## Volume per atom, effective electron mass and effective hole mass for a set of crystals that contain scandium

Using VASP 6.6.1 with revTPSS, we obtained the volume per atom, effective electron mass and effective hole mass of 9 crystals that contain scandium, listed below.

| crystal | structure | volume per atom (Å³) | electron mass (mₑ) | hole mass (mₑ) |
|---|---|---|---|---|
| Sc2GaN3 | I4/mmm | 10.96 | 0.25 | 0.337 |
| LaScB2S6 | R-3 | 22.09 | 1.04 | 0.697 |
| Sc3GaN4 | P-43m | 13.89 | 0.34 | 2.469 |
| KScSn2O6 | Amm2 | 13.61 | 0.22 | 1.599 |
| ScAgO2 | P6_3/mmc | 13.96 | 0.56 | 1.658 |
| ScAuO2 | P6_3/mmc | 13.94 | 0.60 | 0.645 |
| Y2ScAlN4 | P-42m | 15.20 | 0.32 | 1.335 |
| Sc3BePS4 | P-43m | 19.59 | 1.23 | 1.135 |
| Sc3AlInN5 | R3m | 11.15 | 0.45 | 0.583 |

The volume per atom ranges from 10.96 Å³ for Sc2GaN3 to 22.09 Å³ for LaScB2S6. Crystals with a larger effective electron mass tend to have a larger volume per atom as well. An exception appears for ScAuO2 and Y2ScAlN4, where ScAuO2 has the larger effective electron mass (0.60 mₑ against 0.32 mₑ) but a smaller volume per atom (13.94 Å³ against 15.20 Å³). The mean volume per atom comes to 12.80 Å³ across the 4 crystals that contain nitrogen, and to 16.64 Å³ across the others.